# Calculated volume per atom, formation energy, Debye temperature and elastic constant C11 of crystals of space group P4/mmm

Using SIESTA at the WC level, we calculated the volume per atom, formation energy, Debye temperature and elastic constant C11 of 7 crystals of space group P4/mmm. The results are tabulated below.

\begin{tabular}{lrrrr}
\hline
crystal & volume per atom (Å³) & formation energy (eV/atom) & elastic Debye temperature (K) & C11 (GPa) \\
\hline
Y2ZnRh & 20.5 & -0.599 & 266 & 124.3 \\
Cd2Rh & 20.5 & -0.101 & 285 & 190.9 \\
Ba2ZrPbO6 & 15.3 & -2.669 & 450 & 243.1 \\
Sr2ZrPbO6 & 14.8 & -2.559 & 469 & 241.8 \\
Cd3BN3 & 13.3 & 0.014 & 317 & 210.1 \\
CaCuO2 & 11.6 & -1.999 & 576 & 331.0 \\
Mg3BN3 & 10.9 & -1.041 & 660 & 272.8 \\
\hline
\end{tabular}

Of the crystals listed, CaCuO2 has the highest elastic constant C11 (331.0 GPa) and Y2ZnRh the lowest (124.3 GPa). Crystals with a higher Debye temperature generally have a higher elastic constant C11 as well, although the trend is not without exceptions. Compare Sr2ZrPbO6 with Ba2ZrPbO6: the former has the higher Debye temperature, at 469 K against 450 K, but its elastic constant C11 of 241.8 GPa is lower than the 243.1 GPa of Ba2ZrPbO6. For the 3 entries that contain oxygen, the mean elastic constant C11 comes to 272.0 GPa. For all other entries it is 199.5 GPa.